We calculated the surface energy and band gap of 11 films that contain arsenic with PBEsol, using Quantum ESPRESSO 7.5, and collected the results in the table.

```
crystal            crystal structure    film  surface energy (J/m²)  band gap (eV)
Nb2AsP(010)                     Imm2   5.1 Å                    2.8           0.00
MoAs(110)                     I4_1md   7.1 Å                    1.8           0.00
NbAs2(100)                      C2/m   8.1 Å                    1.6           0.00
BaNbMnAs2(100)                 I-4m2   6.0 Å                    1.3           0.00
Al3Ga2AsP4(11-20)                R3m   7.8 Å                    0.9           1.15
Ga6As5P(010)                      Cm   6.0 Å                    0.7           0.20
Al2B2SbAs3(010)                   Cm   7.4 Å                    0.7           0.39
AlGa2In2As5(100)                Imm2   8.2 Å                    0.6           0.88
InAs(10-10)                 wurtzite  14.9 Å                    0.5           0.39
GaIn4As5(11-20)                  R3m   4.2 Å                    0.5           1.50
GaIn2SbAs2(11-20)               P3m1   4.3 Å                    0.4           1.33
```

There is a clear tendency in the table. Crystals whose band gap is larger usually have a surface energy that is lower. One pair that goes against it is Al3Ga2AsP4(11-20) (band gap 1.15 eV, surface energy 0.9 J/m²) and InAs(10-10) (band gap 0.39 eV, surface energy 0.5 J/m²). Al3Ga2AsP4(11-20) has the larger band gap, yet its surface energy is higher. Averaged over the 3 crystals that contain niobium, the surface energy is 1.9 J/m². The remaining crystals average 0.8 J/m².